**Band gaps across crystals of space group I-42m**

What follows is a table of 7 crystals of space group I-42m. The band gaps in it were calculated at the revPBE level with GPAW. Before these calculations, the structures had been relaxed with a different method, PBEsol. The mean atomic mass is listed for reference. It is fixed by the composition, not computed. One thing to watch: band gaps from revPBE usually fall short of measured ones.

```
crystal       band gap (eV)  mean atomic mass (u)
ZrMnIn2Te4              0.2                   111
BaSrZr2O6               3.6                    50
SrCaSn2O6               2.2                    46
ZnTl2GeSe4              0.3                   108
In2Ag7Au5Sn2            0.0                   138
Na3VO4                  4.0                    23
K3VO4                   3.9                    29
```

The largest band gap in the table belongs to Na3VO4 (4.0 eV). The smallest belongs to In2Ag7Au5Sn2 (0.0 eV). On the whole, mean atomic mass and band gap move in opposite directions here. Where the mean atomic mass is higher, the band gap is usually smaller. For BaSrZr2O6 and SrCaSn2O6, the mean atomic mass is 50 u and 46 u, and the band gap is 3.6 eV and 2.2 eV. Here the crystal with the higher mean atomic mass has the larger band gap, against the tendency.